Below are the electron affinity and band gap of 8 sheets that contain sulfur. These were computed, not measured. We used PBEsol as run in GPAW. We did not relax the structures here. That had been done earlier with PBE+D3(BJ).

```
crystal,form,electron affinity (eV),band gap (eV)
ScInS3,single layer,5.871,0.7
TiSn2S6,2 layers,5.955,0.4
HfSeS,"parallel, S over Se",5.268,0.4
ZrHfS4,3 layers,5.438,0.9
HfSnS4,single layer,6.292,0.2
WS2,"turned 180°, S over a hollow",3.917,1.4
HfS2,3 layers,5.308,1.0
PtSnS4,single layer,4.892,1.2
```

The largest electron affinity belonged to HfSnS4. It came to 6.292 eV. The smallest belonged to WS2, at 3.917 eV. A larger electron affinity generally went with a smaller band gap. This was a tendency, not a strict rule. The tendency failed for ZrHfS4 and HfSeS. ZrHfS4 had a larger electron affinity (5.438 eV against 5.268 eV). But its band gap of 0.9 eV was larger than the 0.4 eV of HfSeS. HfSeS and HfS2 had nearly the same electron affinity, 5.268 eV and 5.308 eV. Their band gap differed clearly: 0.4 eV against 1.0 eV.